# Results for crystals of space group Cm: formation energy and mean nearest-neighbour distance

Each row is one of 15 crystals of space group Cm. The columns hold the formation energy and mean nearest-neighbour distance. We calculated them in MACE with MACE-MPA-0.

| crystal | formation energy (eV/atom) | mean nearest-neighbour distance (Å) |
|---|---|---|
| BaSrTiPbO6 | -2.5265 | 2.136 |
| ZrHfInTlO6 | -2.4473 | 2.057 |
| Mg2Cd3O5 | -1.7729 | 2.061 |
| ZnGeO3 | -1.5760 | 1.856 |
| ScInS3 | -1.1784 | 2.547 |
| Mg2ZnSi3N6 | -0.7828 | 1.792 |
| NbSn3Se2S6 | -0.5047 | 2.562 |
| Al2GaAs3 | -0.4430 | 2.476 |
| FeCoNi2B4 | -0.2775 | 1.950 |
| CdHg3Te2SeS | -0.2594 | 2.697 |
| Ga3InSb2AsP | -0.2162 | 2.512 |
| MgMnGe2N4 | -0.1272 | 1.897 |
| SiSn2C | 0.3281 | 2.184 |
| GaB5Sb6 | 0.3494 | 2.323 |
| GeC | 0.6706 | 1.818 |

The highest formation energy belongs to GeC (0.6706 eV/atom). The lowest formation energy belongs to BaSrTiPbO6 (-2.5265 eV/atom). Knowing the formation energy of a crystal in this table does not tell you much about its mean nearest-neighbour distance. The mean formation energy is -2.0807 eV/atom for the 4 crystals that contain oxygen. It is -0.2219 eV/atom for all the others. One caution: whether all of these crystals can actually be made is not something these calculations show. Some exist only on paper.